# Calculated elastic constant C12, mean nearest-neighbour distance and elastic constant C44 for crystals of space group R-3m

We run PET-OMat-S calculations in UPET on 12 crystals of space group R-3m and collect their elastic constant C12, mean nearest-neighbour distance and elastic constant C44 in the table below.

\begin{tabular}{lrrr}
\hline
crystal & C12 (GPa) & mean nearest-neighbour distance (Å) & C44 (GPa) \\
\hline
Lu2BiSb & 30.88 & 3.072 & 42.89 \\
Cr3In2 & 140.14 & 2.467 & 28.34 \\
Tl4C3 & 55.75 & 2.348 & 20.46 \\
Rb2K2PCl & 6.50 & 3.289 & 5.19 \\
Ni4CuAuSn2 & 119.93 & 2.568 & 23.90 \\
CoNiMo2Si2 & 176.90 & 2.416 & 65.20 \\
Ta5W2C7 & 202.56 & 2.209 & 188.97 \\
Fe3Ni2 & 133.41 & 2.418 & 37.43 \\
Ti2NiRuSi2 & 132.37 & 2.440 & 66.53 \\
GdInN2 & 95.65 & 2.422 & 55.28 \\
Ni4Pt & 155.12 & 2.490 & 80.82 \\
Ti4NbN5 & 168.15 & 2.134 & 170.94 \\
\hline
\end{tabular}

Elastic constant C12 and elastic constant C44 tend to move together here: a higher elastic constant C12 usually comes with a higher elastic constant C44. Cr3In2 breaks this: its elastic constant C12 is 140.14 GPa against 95.65 GPa for GdInN2, so it has the higher elastic constant C12, yet its elastic constant C44 of 28.34 GPa is lower than the 55.28 GPa of GdInN2. Another pair that doesn't fit is Ni4CuAuSn2 and Lu2BiSb. If you put their numbers side by side, the elastic constant C12 is 119.93 GPa for Ni4CuAuSn2 and 30.88 GPa for Lu2BiSb, so Ni4CuAuSn2 has the higher elastic constant C12. The elastic constant C44, though, is 23.90 GPa for Ni4CuAuSn2 and 42.89 GPa for Lu2BiSb, which makes it lower for Ni4CuAuSn2. Ta5W2C7 has the highest elastic constant C44 in the table, 188.97 GPa, and Rb2K2PCl has the lowest, 5.19 GPa. These calculations do not tell us whether all of these crystals can be made, and some of them exist only on paper.